Below are 7 hydrogen interstitials. Their maximum shift of a host atom, density of states near the Fermi level and defect formation energy were calculated with r2SCAN. The program was VASP 6.6.1.

```
crystal  crystal structure                            defect  max. shift of a host atom (Å)  DOS within 0.4 eV of the Fermi level (states/eV per atom)  defect formation energy (eV)
Ge5C                  P3m1  H interstitial, cell of 25 atoms                          0.752                                                        0.1                          -0.3
Ge3Sn                  R3m  H interstitial, cell of 29 atoms                          0.456                                                        0.1                           1.2
BaAlGe               P-6m2  H interstitial, cell of 25 atoms                          0.215                                                        0.4                          -0.8
Nb2AsC            P6_3/mmc  H interstitial, cell of 33 atoms                          0.195                                                        0.3                           1.4
Mg4Pd3                 R-3  H interstitial, cell of 29 atoms                          0.116                                                        0.3                           0.0
AlIr                  R-3m  H interstitial, cell of 33 atoms                          0.060                                                        0.5                           0.8
LaH2              fluorite  H interstitial, cell of 49 atoms                          0.052                                                        0.3                          -0.6
```

No crystal in the table has a defect formation energy above that of the H interstitial in Nb2AsC, which is 1.4 eV. No crystal has one below that of the H interstitial in BaAlGe, which is -0.8 eV. There is no clear link between the density of states near the Fermi level and the defect formation energy in this set.

All defects here carry no charge. The atoms that are added or removed are exchanged with the pure elements.